**Table of formation energy, electron mean free path at 300 K and volume per atom for crystals of two elements**

This table gives the formation energy, electron mean free path at 300 K and volume per atom of 7 crystals of two elements. The values are results of calculations with PBEsol in the unnamed code.

```json
[
  {"crystal": "ScTe (NiAs type)", "formation energy (eV/atom)": -1.2314, "electron mean free path at 300 K (nm)": 4.0, "volume per atom (Å³)": 24.6},
  {"crystal": "RuO2 (rutile)", "formation energy (eV/atom)": -1.1110, "electron mean free path at 300 K (nm)": 4.4, "volume per atom (Å³)": 10.3},
  {"crystal": "Zr3Al (Cu3Au type)", "formation energy (eV/atom)": -0.3221, "electron mean free path at 300 K (nm)": 4.9, "volume per atom (Å³)": 20.3},
  {"crystal": "Ta2Si (I4/mcm)", "formation energy (eV/atom)": -0.6022, "electron mean free path at 300 K (nm)": 5.3, "volume per atom (Å³)": 15.8},
  {"crystal": "SrMg3 (Fm-3m)", "formation energy (eV/atom)": -0.0338, "electron mean free path at 300 K (nm)": 6.6, "volume per atom (Å³)": 27.6},
  {"crystal": "AlRh (P3m1)", "formation energy (eV/atom)": -0.3671, "electron mean free path at 300 K (nm)": 7.3, "volume per atom (Å³)": 14.2},
  {"crystal": "TiMo5 (P4/mmm)", "formation energy (eV/atom)": -0.0976, "electron mean free path at 300 K (nm)": 15.9, "volume per atom (Å³)": 15.3}
]
```

The electron mean free path at 300 K spans a range from 4.0 nm for ScTe to 15.9 nm for TiMo5. A trend is visible. Crystals with a higher formation energy mostly show a longer electron mean free path at 300 K. Zr3Al is an exception. Its formation energy is higher than that of Ta2Si (-0.3221 eV/atom against -0.6022 eV/atom). Yet its electron mean free path at 300 K, 4.9 nm, is shorter than that of Ta2Si, 5.3 nm.